## The minimum direct gap and basal-plane lattice thermal conductivity at 300 K of crystals that contain tellurium from calculation

For 8 crystals that contain tellurium, the minimum direct gap and basal-plane lattice thermal conductivity at 300 K were computed at the rVV10 level with the unnamed code. The values are given in the table.

```
crystal  structure  minimum direct gap (eV)  basal-plane lattice thermal conductivity at 300 K (W/(m K))
WTe2      P6_3/mmc                     0.91                                                         20.5
WTe2           R3m                     1.00                                                         20.3
MoTe2          R3m                     1.00                                                         19.5
MoTe2       P6_3mc                     0.95                                                         18.5
AsTeI         P3m1                     0.96                                                          3.7
PTeI          P3m1                     0.77                                                          2.9
BiTeI         P3m1                     1.03                                                          2.6
SbTeI         P3m1                     0.73                                                          2.6
```

The basal-plane lattice thermal conductivity at 300 K did not vary monotonically down the group in the series PTeI 2.9 W/(m K), AsTeI 3.7 W/(m K), SbTeI 2.6 W/(m K), BiTeI 2.6 W/(m K). Within this set of crystals, the minimum direct gap showed no clear dependence on the basal-plane lattice thermal conductivity at 300 K. Averaged over the 4 crystals that contain iodine, the basal-plane lattice thermal conductivity at 300 K was 3.0 W/(m K). The remaining crystals averaged 19.7 W/(m K).